The table lists band gap and volume per atom for 8 crystals of space group P-3m1 that contain sulfur, calculated with PBEsol in Quantum ESPRESSO.

```
crystal	band gap (eV)	volume per atom (Å³)
La2S3	2.113	25.59
Cd3SeS2	0.000	20.62
Ca3SeS2	1.925	23.27
Ba3SeS2	1.899	32.97
Mg3SO2	0.433	11.87
Ge6SeS5	0.000	19.41
Mg3Te2S	0.368	22.85
Sr3SeS2	2.111	27.59
```

In general, where the band gap is larger, the volume per atom is larger too. Compare La2S3 (band gap 2.113 eV, volume per atom 25.59 Å³) with Ba3SeS2 (band gap 1.899 eV, volume per atom 32.97 Å³). Here the crystal with the larger band gap has the smaller volume per atom. Mg3SO2 and Cd3SeS2 also run counter to the tendency. Of the two, Mg3SO2 has the larger band gap (0.433 eV versus 0.000 eV), while its volume per atom is smaller (11.87 Å³ versus 20.62 Å³). Of all entries, Ba3SeS2 has the largest volume per atom, 32.97 Å³, and Mg3SO2 the smallest, 11.87 Å³.